## Density of states near the Fermi level, maximum atomic spin moment and Fermi velocity of crystals of space group P3m1 that contain platinum

Each row of the table belongs to one of 6 crystals of space group P3m1 that contain platinum and gives density of states near the Fermi level, maximum atomic spin moment and Fermi velocity, calculated with WC in FLEUR. The crystal structures were relaxed beforehand with another method, PBEsol.

\begin{tabular}{lrrr}
\hline
crystal & DOS within 0.2 eV of the Fermi level (states/eV per atom) & max. spin moment of an atom (μB) & mean Fermi velocity (×10⁵ m/s) \\
\hline
AlCoPt & 0.824 & 0.55 & 3.29 \\
CoCuPt & 0.917 & 1.76 & 3.73 \\
CoPdPt & 1.043 & 1.99 & 3.87 \\
CoNiPt & 1.142 & 1.83 & 3.37 \\
CoNiPt2 & 1.158 & 1.96 & 3.21 \\
FeCoPt & 1.187 & 2.70 & 2.74 \\
\hline
\end{tabular}

- Crystals with a higher density of states near the Fermi level mostly have a larger maximum atomic spin moment as well, though not without exceptions.
- Compare CoNiPt with CoPdPt: CoNiPt has the higher density of states near the Fermi level, 1.142 states/eV per atom against 1.043 states/eV per atom, and still its maximum atomic spin moment (1.83 μB) is smaller than that of CoPdPt (1.99 μB).
- With 2.70 μB, FeCoPt has the largest maximum atomic spin moment in the table, while AlCoPt has the smallest, 0.55 μB.